# Computed minimum direct gaps of crystals that contain zinc

The minimum direct gaps shown here for 13 crystals that contain zinc were obtained by calculation, with GLLB-SC as the method and GPAW 26.7.0 as the program. Before these calculations, the structures had been relaxed with a different method, PBEsol. The column for mean atomic mass is determined by the formula alone, not by the calculations.

```
crystal    structure  minimum direct gap (eV)  mean atomic mass (u)
Ba2ZnN2       I4/mmm                    1.627                  73.6
MgZnSe2           Cm                    3.306                  61.9
ZnIn2Se4         I-4                    1.959                  87.3
ZnWO4           P2/c                    4.804                  52.2
ZnSe          P6_3mc                    2.391                  72.2
Zn2TeSe           P2                    0.973                  84.3
Zn3P2O8       P2_1/c                    6.528                  29.7
TiZnO3           R-3                    5.236                  32.2
MgZnO2        P4/mmm                    4.402                  30.4
ScZnAlC2       P-4m2                    1.802                  32.3
ZnCl2          I-42d                    6.921                  45.4
Li2ZnCdF6         R3                    7.345                  30.6
MgZnO2         P-6m2                    3.785                  30.4
```

The largest minimum direct gap in the table belongs to Li2ZnCdF6, at 7.345 eV, and the smallest to Zn2TeSe, at 0.973 eV. As a rule, though not a strict one, the crystals with a larger minimum direct gap are those with a lower mean atomic mass.

ZnCl2 does not fit this tendency: its minimum direct gap is larger than that of MgZnO2 (P-6m2) (6.921 eV against 3.785 eV), yet its mean atomic mass is higher (45.4 u against 30.4 u). Among the crystals, 4 contain selenium. Their mean minimum direct gap is 2.157 eV, whereas that of the others is 4.717 eV.